## Maximum atomic spin moment and band gap on the k-point mesh of crystals that contain caesium

Listed are 12 crystals that contain caesium with their maximum atomic spin moment and band gap on the k-point mesh, as calculated with r2SCAN in VASP. All structures are those obtained by prior relaxation with PBE+U. A gap below 0.1 eV counts as zero. The mean atomic mass follows directly from the composition and is not a result of the calculations. The calculations do not establish whether all of these crystals can be made, and some of them exist only on paper.

\begin{tabular}{lrrrr}
\hline
crystal & structure & mean atomic mass (u) & max. spin moment of an atom (μB) & gap on the k-point mesh (eV) \\
\hline
CsTi3VO9 & Pmn2\_1 & 34 & 0.0 & 1.64 \\
Cs2LiNi3F12 & C2/m & 38 & 0.9 & 0.60 \\
Cs4NiGe2O7 & P-1 & 61 & 1.6 & 1.18 \\
Cs4MgNi3F12 & R-3m & 48 & 1.8 & 3.02 \\
Cs2VCuF6 & R-3m & 49 & 1.9 & 0.50 \\
Cs2Ti4Cr2O13 & C2/m & 37 & 2.1 & 0.41 \\
Cs4Cr2O5 & C2/c & 65 & 2.6 & 0.96 \\
Cs2Co3SnF12 & R-3m & 44 & 2.8 & 1.58 \\
CsCoPtF5 & Imma & 60 & 2.8 & 1.23 \\
CsRbMn2F10 & Pmc2\_1 & 37 & 2.8 & 2.46 \\
CsCrSn3O8 & Cm & 51 & 2.9 & 1.15 \\
CsCdFeF6 & Imma & 46 & 4.3 & 2.47 \\
\hline
\end{tabular}

The band gap on the k-point mesh ranges from 0.41 eV for Cs2Ti4Cr2O13 to 3.02 eV for Cs4MgNi3F12. The table shows no clear relation between maximum atomic spin moment and band gap on the k-point mesh.